# The electron affinity, ionisation energy and band gap of films with (10-10) faces

For this exercise, the electron affinity, ionisation energy and band gap of 8 films with (10-10) faces were calculated with LDA, using CP2K 2026.2, and collected in the table below. Before these calculations, the crystal structures had been relaxed with PBEsol.

```
crystal            crystal structure                    film  electron affinity (eV)  ionisation energy (eV)  band gap (eV)
AlN(10-10)                  wurtzite                   8.1 Å                    3.23                    5.89           2.66
AlGa2N3(10-10)                     –  8 Å, Al at the surface                    3.88                    5.71           1.83
MgO(10-10)                  P6_3/mmc                  18.1 Å                    2.47                    5.55           3.09
In6PN5(10-10)                   P31m                  10.9 Å                    4.96                    5.37           0.41
ZnS(10-10)                    P6_3mc                   7.7 Å                    4.23                    5.07           0.84
InAs(10-10)                 wurtzite                  14.9 Å                    4.58                    4.93           0.35
Pb3Te2Se(10-10)                P-3m1                   7.8 Å                    4.41                    4.91           0.50
Sc2Al3InN6(10-10)               P31m                  14.8 Å                    2.39                    4.50           2.11
```

Of all entries, MgO(10-10) had the largest band gap (3.09 eV) and InAs(10-10) the smallest band gap (0.35 eV). Crystals with a larger band gap mostly had a smaller electron affinity, though the tendency was not strict. This did not hold for AlN(10-10) and Sc2Al3InN6(10-10). Although the band gap was larger for AlN(10-10) (2.66 eV) than for Sc2Al3InN6(10-10) (2.11 eV), the electron affinity of AlN(10-10) (3.23 eV) was larger than that of Sc2Al3InN6(10-10) (2.39 eV). The 3 crystals that contain aluminium had a mean band gap of 2.20 eV, against 1.04 eV for the rest.